The table below lists the substitution energy, distance to the site's neighbours and change in volume per atom of 14 gallium-doped crystals, which I calculated with MACE-MPA-0 in MACE.

| crystal | crystal structure | defect | substitution energy (eV) | mean distance to neighbours (Å) | change in volume (%) |
|---|---|---|---|---|---|
| NbSi2 | I4/mmm | Ga-doped, cell of 27 atoms | 0.527 | 2.7228 | 0.46 |
| Al2CoNi3 | P4mm | Ga-doped, cell of 24 atoms | 0.531 | 2.4587 | 0.22 |
| MgHg2Te2S | P3m1 | Ga-doped, cell of 24 atoms | 1.107 | 2.3307 | -0.17 |
| In2CdO4 | spinel | Ga-doped, cell of 28 atoms | -0.665 | 1.9687 | -2.18 |
| Si2Ge3Sn | Cm | Ga-doped, cell of 24 atoms | -0.254 | 2.4439 | -1.91 |
| ZnS | P6_3mc | Ga-doped, cell of 32 atoms | 0.451 | 2.3361 | -0.39 |
| WSiGe | I4mm | Ga-doped, cell of 27 atoms | 0.067 | 2.6931 | -0.09 |
| CaSiO3 | P-1 | Ga-doped, cell of 30 atoms | 4.891 | 1.8411 | 2.94 |
| Zn4BeTe2Se3 | Imm2 | Ga-doped, cell of 30 atoms | 0.623 | 2.5794 | -0.12 |
| Al2O3 | R3m | Ga-doped, cell of 35 atoms | 3.282 | 1.9013 | 1.15 |
| Li | hcp | Ga-doped, cell of 72 atoms | -0.832 | 2.9023 | -1.52 |
| Ge2SnTeSe2 | P3m1 | Ga-doped, cell of 24 atoms | 0.137 | 2.7320 | -1.62 |
| Al2CdTe4 | I4_1/amd | Ga-doped, cell of 28 atoms | 0.113 | 2.7245 | -1.31 |
| CuSn | NiAs type | Ga-doped, cell of 32 atoms | 0.087 | 2.6626 | -1.05 |

There was a general tendency for a higher substitution energy to go with a larger change in volume per atom. Ga-doped MgHg2Te2S and Ga-doped NbSi2 did not fit this. The substitution energy of Ga-doped MgHg2Te2S was higher (1.107 eV against 0.527 eV), but its change in volume per atom was smaller, -0.17 % against 0.46 %. Ga-doped CaSiO3 had the largest change in volume per atom in the table (2.94 %), and Ga-doped In2CdO4 had the smallest change in volume per atom (-2.18 %).

All defects were treated as neutral, with energies referenced to exchanging atoms with the pure elements.